**Calculated gap between filled and empty levels and maximum atomic spin moment of point defects in crystals that contain chlorine**

For 10 point defects in crystals that contain chlorine we ran PBE calculations in CP2K. The table shows the resulting gap between filled and empty levels and maximum atomic spin moment. The crystal structures had been relaxed with PBEsol before these calculations.

| crystal | crystal structure | defect | gap between filled and empty levels (eV) | max. spin moment of an atom (μB) |
|---|---|---|---|---|
| Cs2PdCl4 | P4/mmm | Pd vacancy, cell of 27 atoms | 0.0 | 0.000 |
| ZnCl2 | I-42d | Au-doped, cell of 30 atoms | 0.4 | 0.365 |
| AlGaCl6 | – | Pb-doped, sheet, cell of 32 atoms | 0.2 | 0.206 |
| Sr2CN2Cl2 | C2/m | 12.5% S | 0.9 | 0.383 |
| LiCl | R-3m | Cu interstitial, +1% biaxial strain in the (111) plane, cell of 33 atoms | 0.3 | 0.623 |
| Li6ZnCl8 | Fm-3m | Cl interstitial, cell of 31 atoms | 0.5 | 0.528 |
| Rb2PtCl6 | Fm-3m | 4.17% Se | 0.0 | 0.872 |
| Ba2CuClO2 | R-3m | Cu vacancy, cell of 23 atoms | 0.0 | 0.141 |
| RbNiCl3 | P6_3/mmc | Rb vacancy, cell of 29 atoms | 0.0 | 1.302 |
| Ba2PCl | R-3m | 14.3% O | 0.0 | 0.184 |

Knowing the gap between filled and empty levels of one of these crystals tells you little about its maximum atomic spin moment.